**Calculated minimum direct gaps of crystals of four elements**

Calculations with HSE03 in VASP give the minimum direct gaps of the 14 crystals of four elements listed in the table below. The crystal structures had been relaxed beforehand with another method, PBE+D3(BJ). The mean atomic mass in the table is not a result of the calculations. It follows directly from the formula.

```
crystal,structure,mean atomic mass (u),minimum direct gap (eV)
ZrV2H2O6,P-3m1,26.47,4.104
HfTi3N4Cl4,Cmm2,43.33,1.611
Li2CuBr2Cl,P3m1,45.45,3.821
Ga2CdSnO6,P-3m1,46.66,0.300
ScNbP2Br2,Pm,59.94,1.306
Hf2TiSnS8,Pm,65.00,1.239
VReTeS3,Pmn2_1,76.82,1.068
Ga3InTeSe3,P3m1,86.06,0.811
Bi2SCl2O,P-4m2,89.49,2.193
ZrHf3Se5S3,P3m1,93.14,1.663
Hf3PtSe5S3,P3m1,101.80,1.409
Bi2SBr2O,P-4m2,104.30,2.206
Bi2SI2O,P-4m2,119.97,2.094
BiSbTeSe2,R3m,123.26,0.592
```

The largest minimum direct gap in the table belongs to ZrV2H2O6 (4.104 eV), the smallest to Ga2CdSnO6 (0.300 eV). If one sorts the table by mean atomic mass, the minimum direct gap shows no clear pattern along the list. Taking the 3 crystals that contain tellurium on their own, we find a mean minimum direct gap of 0.824 eV. For the remaining crystals the mean is 1.995 eV. The series Bi2SCl2O 2.193 eV, Bi2SBr2O 2.206 eV, Bi2SI2O 2.094 eV differs in one element only, which descends through one group of the periodic table. Along it the minimum direct gap does not move steadily up or down.